The table lists the estimated Vickers hardness, density and Poisson's ratio of 8 crystals that contain gallium, calculated with PBEsol in VASP.

```
crystal      structure  estimated Vickers hardness (GPa)  density (g/cm³)  Poisson's ratio
AlGaIn2Sb4        Amm2                              3.47             5.32           0.2872
AlGa2SbAs2        Imm2                              5.53             4.90           0.2559
Ga3In2As2P3        R3m                              5.80             4.88           0.2667
AlGaSbAs            Cm                              4.99             4.73           0.2647
GaIn3P4           Amm2                              5.39             4.65           0.2816
Ga3InAsP3         P3m1                              6.49             4.64           0.2584
AlGaPN          Pmn2_1                              8.54             3.88           0.2870
GaAlP2           I-42d                              7.42             3.25           0.2599
```

Crystals with higher densities mostly have lower estimated Vickers hardnesses. AlGa2SbAs2 and AlGaSbAs go against this. AlGa2SbAs2 has the higher density (4.90 g/cm³ against 4.73 g/cm³), yet its estimated Vickers hardness, 5.53 GPa, is higher than that of AlGaSbAs, 4.99 GPa. No crystal in the table exceeds the density of AlGaIn2Sb4, 5.32 g/cm³, and none falls below that of GaAlP2, 3.25 g/cm³.